This table holds calculated values of the volume per atom and degree of spin polarisation near the Fermi level for 6 crystals of three elements, obtained with PBE in Quantum ESPRESSO 7.5.

```
crystal,volume per atom (Å³),degree of spin polarisation (%)
SrFe2Bi2 (I4/mmm),24.65,11
CrFeO3 (R32),9.94,18
V2HF (P-4m2),10.44,24
CoNiCu2 (Cmmm),11.39,70
Co6PbSb (P4/mmm),13.20,79
TiAlAs2 (P-4m2),24.30,82
```

The table shows no clear relation between the degree of spin polarisation near the Fermi level and the volume per atom. SrFe2Bi2 has the largest volume per atom in the table, 24.65 Å³, and CrFeO3 has the smallest, 9.94 Å³. With PBE, volumes typically come out slightly above measured values, and densities correspondingly slightly below.